Below are 6 crystals that contain gallium with their bulk modulus and shear modulus, as calculated in GPAW 26.7.0 with RPBE+D3.

\begin{tabular}{lrr}
\hline
crystal & bulk modulus (GPa) & shear modulus (GPa) \\
\hline
GaN (zinc blende) & 180.3 & 93.01 \\
GaP (zinc blende) & 81.5 & 49.17 \\
GaAs (wurtzite) & 66.2 & 40.07 \\
GaAs (zinc blende) & 66.1 & 40.55 \\
GaSb (zinc blende) & 48.1 & 29.52 \\
Li2LaGa (Heusler) & 35.6 & 21.67 \\
\hline
\end{tabular}

The shear modulus ranges from 21.67 GPa for Li2LaGa up to 93.01 GPa for GaN. On the whole, the shear modulus and the bulk modulus go up together: a higher shear modulus tends to come with a higher bulk modulus. GaAs (zinc blende) and GaAs (wurtzite) go the other way. Although the shear modulus of GaAs (zinc blende) (40.55 GPa) is higher than that of GaAs (wurtzite) (40.07 GPa), the bulk modulus of GaAs (zinc blende) (66.1 GPa) is lower than that of GaAs (wurtzite) (66.2 GPa). Down the group, the shear modulus drops step by step: GaN 93.01 GPa, GaP 49.17 GPa, GaAs (zinc blende) 40.55 GPa, GaSb 29.52 GPa.